Below are lattice parameter c and formation energy of 10 crystals of space group R3 that contain hydrogen. We calculated them with UPET at the PET-OMAD-S level.

```
crystal         c (Å)  formation energy (eV/atom)
Ba3Al3SiGe2H3  15.291                      −0.527
Ba3Al3Si2GeH3  15.264                      −0.500
Ba2SrAl3Ge3H3  15.096                      −0.549
Ba2SrAl3Si3H3  15.009                      −0.469
BaSr2Al3Ge3H3  14.829                      −0.546
BaSr2Al3Si3H3  14.732                      −0.468
Sr3Ga3SiGe2H3  14.566                      −0.513
Sr3Ga3Si2GeH3  14.544                      −0.492
Ca3Ga3GeSn2H3  14.252                      −0.446
Ca3Ga3Ge2SnH3  14.104                      −0.463
```

A higher formation energy mostly goes with a smaller lattice parameter c here. Compare Ba3Al3Si2GeH3 (formation energy −0.500 eV/atom, lattice parameter c 15.264 Å) with BaSr2Al3Ge3H3 (formation energy −0.546 eV/atom, lattice parameter c 14.829 Å). Here the crystal with the higher formation energy has the larger lattice parameter c.

Among the entries, 4 contain gallium. Their formation energy averages −0.479 eV/atom, while the other crystals average −0.510 eV/atom. The highest formation energy in the table belongs to Ca3Ga3GeSn2H3, at −0.446 eV/atom. The lowest belongs to Ba2SrAl3Ge3H3, at −0.549 eV/atom.